For 7 crystals of two elements, the formation energy, refractive index at 193 nm and mean nearest-neighbour distance given here were calculated with LDA, using GPAW.

```
crystal  structure  formation energy (eV/atom)  refractive index at 193 nm  mean nearest-neighbour distance (Å)
Cu3Mo2      P4/nmm                       0.166                         1.0                                 2.52
Ta2Cu3      P4/nmm                       0.077                         1.3                                 2.55
HgTe      P6_3/mmc                      -0.013                         1.2                                 2.78
HgS       P6_3/mmc                      -0.196                         1.7                                 2.48
RuSi2       P4/mmm                      -0.454                         2.3                                 2.36
FeSi2       P4/mmm                      -0.546                         2.4                                 2.32
BeO       P4_2/mnm                      -3.024                         1.9                                 1.61
```

Taken as a whole, the data suggest that a higher formation energy is usually accompanied by a lower refractive index at 193 nm. One departure from this pattern concerns Ta2Cu3 and HgTe. The formation energy of Ta2Cu3 is higher (0.077 eV/atom against -0.013 eV/atom), while its refractive index at 193 nm is higher (1.3 against 1.2). The highest refractive index at 193 nm in the table belongs to FeSi2 (2.4), the lowest to Cu3Mo2 (1.0).